For 14 crystals of space group R3m, density and volume per atom were calculated with PET-MAD-S 1.6+D3(BJ) using UPET. The results are given below.

| crystal | density (g/cm³) | volume per atom (Å³) |
|---|---|---|
| HgZnTe2 | 6.916 | 31.283 |
| GaTe | 5.416 | 30.252 |
| ZnCd3Te3S | 5.611 | 30.239 |
| AlInSbAs | 4.942 | 28.435 |
| Ga3In2As5 | 5.472 | 24.683 |
| GaSe | 5.062 | 24.391 |
| Zn4CdSe5 | 5.443 | 23.454 |
| Al2SeS | 2.943 | 23.272 |
| Ga5Sb2P3 | 4.918 | 23.129 |
| GaS | 3.959 | 21.347 |
| BaHfN2 | 7.374 | 19.356 |
| LiBiNF | 7.283 | 14.189 |
| ScGa2InN4 | 7.008 | 10.522 |
| AlGaO3 | 4.767 | 10.081 |

- In this set of crystals, volume per atom shows no clear dependence on density.
- The density of a crystal equals its mean atomic mass over its volume per atom. In units of u and Å³, a factor of 1.6605 converts this ratio to g/cm³.
- The largest volume per atom in the table belongs to HgZnTe2 (31.283 Å³), the smallest to AlGaO3 (10.081 Å³).